For 7 crystals of space group R3m that contain oxygen, the table gives the density, bulk modulus and shear modulus as calculated with PBEsol. The calculations were run in VASP.

```
crystal	density (g/cm³)	bulk modulus (GPa)	shear modulus (GPa)
ScAlO3	3.843	206	97.03
Cs2CdSeSO6	4.927	39	18.36
MgScGaO4	4.283	168	68.57
CsBrO3	4.416	18	10.59
Sn4S7O	4.502	47	29.95
ScInCdO4	5.816	146	36.16
MgAl2O4	3.570	192	104.20
```

Across most of the table, the crystals with a higher shear modulus are the ones with a lower density. CsBrO3 and ScInCdO4 are one counterexample. The shear modulus of ScInCdO4 (36.16 GPa) is higher than that of CsBrO3 (10.59 GPa), but the density of ScInCdO4 (5.816 g/cm³) is higher than that of CsBrO3 (4.416 g/cm³). The two ends of the density column are ScInCdO4, whose value of 5.816 g/cm³ is the highest, and MgAl2O4, whose value of 3.570 g/cm³ is the lowest.

These results do not tell whether every crystal listed can actually be made. Some are known only from calculations.